Below are 6 crystals that contain sulfur with their formation energy and volume per atom, as calculated in VASP with PBEsol.

| crystal | structure | formation energy (eV/atom) | volume per atom (Å³) |
|---|---|---|---|
| Cu2SO | P-4m2 | -0.36 | 13.61 |
| Zn4P2S | P4/mmm | 0.00 | 17.14 |
| LuS | NiAs type | -1.91 | 19.16 |
| WMoSn2S8 | Pmm2 | -0.37 | 19.47 |
| Ge2SnS3 | P4/mmm | -0.30 | 20.68 |
| GaSbTe2S | Imm2 | -0.08 | 25.51 |

GaSbTe2S comes out with the largest volume per atom, at 25.51 Å³, while Cu2SO has the smallest volume per atom, at 13.61 Å³. Sorting by volume per atom does not bring the formation energy into any recognisable order.